## Crystals that contain aluminium: band gap and effective electron mass

The following 15 crystals that contain aluminium are listed with their band gap and effective electron mass, as calculated with rev-vdW-DF2 in the program CP2K 2026.2. Before these calculations, the structures were relaxed with a different method, PBE. The mean atomic mass requires no calculation beyond the formula, so it is not a computed result.

```
crystal       structure  band gap (eV)  mean atomic mass (u)  electron mass (mₑ)
ScAl3Ga2B2N8         Cm           3.13                  24.9                0.77
ScAlGaBN4          Aem2           2.79                  26.1                1.11
YAl4GaN6             Cm           2.79                  29.2                0.30
AlGa2BN4             Cm           2.64                  29.2                0.29
ScAl2InN4          R-3m           1.47                  33.7                0.46
Sc3Al4InN8         R-3m           1.41                  29.4                0.45
Al3GaIn2P2N4         P1           1.34                  41.5                0.16
Al12SbAsP10        Amm2           0.97                  34.6                0.30
Y4Sc2AlInN8          P1           0.96                  43.7                0.42
YSc3Al4N8          R-3m           0.71                  27.7                0.36
Al4As3N           I-42m           0.71                  43.3                0.15
Al6PN5               Cm           0.70                  21.9                0.31
AlIn2BN4             Cm           0.57                  40.4                0.15
Al3GaAs3N            Cm           0.55                  48.7                0.11
Al2Ga2As3N           C2           0.31                  54.0                0.06
```

Crystals with a larger band gap tend to have a larger effective electron mass as well. One counterexample is AlGa2BN4, whose band gap of 2.64 eV is larger than that of Y4Sc2AlInN8 (0.96 eV), although its effective electron mass, 0.29 mₑ, is smaller than the 0.42 mₑ of Y4Sc2AlInN8. Among these crystals, the effective electron mass is largest for ScAlGaBN4 and smallest for Al2Ga2As3N, at 1.11 mₑ and 0.06 mₑ respectively.